In the table, 9 films with (010) faces are given with their electron affinity and minimum direct gap, which were obtained from PBEsol calculations in GPAW 26.7.0.

\begin{tabular}{lrrrr}
\hline
crystal & crystal structure & film & electron affinity (eV) & minimum direct gap (eV) \\
\hline
Mg2SiO4(010) & Pbam & 13.2 Å & 2.2 & 3.707 \\
ZrO2(010) & Pnma & 6.0 Å & 2.5 & 4.887 \\
Li2AgCl3(010) & Immm & 13.1 Å & 2.9 & 2.836 \\
SiSn(010) & Amm2 & 8.4 Å, H-capped & 3.5 & 1.070 \\
Ga5AsP4(010) & Cm & 3.9 Å & 3.7 & 2.000 \\
MgZnO2(010) & C2/m & 6.0 Å & 3.9 & 1.023 \\
HgPb3Te3Se(010) & Amm2 & 6.1 Å & 4.0 & 0.804 \\
GaCuTeSe(010) & Cc & 8.2 Å & 4.0 & 1.146 \\
Al5As4P(010) & Cm & 6.0 Å & 5.2 & 0.514 \\
\hline
\end{tabular}

A tendency can be seen for the minimum direct gap to be smaller in crystals whose electron affinity is larger. GaCuTeSe(010) and MgZnO2(010) go against this. Although the electron affinity of GaCuTeSe(010) (4.0 eV) is larger than that of MgZnO2(010) (3.9 eV), a larger minimum direct gap is obtained for GaCuTeSe(010): 1.146 eV against 1.023 eV. The 3 crystals that contain oxygen have a mean minimum direct gap of 3.206 eV, the others one of 1.395 eV.